For this table we calculated the defect formation energy and density of states near the Fermi level of 7 point defects in crystals that contain titanium, using PBEsol as implemented in Quantum ESPRESSO.

```
crystal   crystal structure                                                                                defect  defect formation energy (eV)  DOS within 0.4 eV of the Fermi level (states/eV per atom)
Hf2TiCN2              P-3m1                                                          Ti vacancy, cell of 23 atoms                           3.9                                                       0.20
HfTi2CN2               P3m1  Ti vacancy (next to 6 N), +2.4% biaxial strain in the (0001) plane, cell of 23 atoms                           4.3                                                       0.23
TiWN                   P3m1                                                           W vacancy, cell of 26 atoms                           2.1                                                       0.45
Ti4C3N                Pm-3m                                                     C-on-N antisite, cell of 32 atoms                           2.2                                                       0.23
TiNb3Co8              P-4m2                                 Nb vacancy (next to 12 Co and 4 Nb), cell of 23 atoms                           2.5                                                       1.41
TiN               rock salt                                                      C interstitial, cell of 33 atoms                           5.8                                                       0.36
Ti2N               I4_1/amd                                                     Ti interstitial, cell of 31 atoms                           4.0                                                       0.56
```

We see no clear connection between density of states near the Fermi level and defect formation energy across these crystals.

Defect energies are given for neutral defects, with atoms exchanged with the pure elements.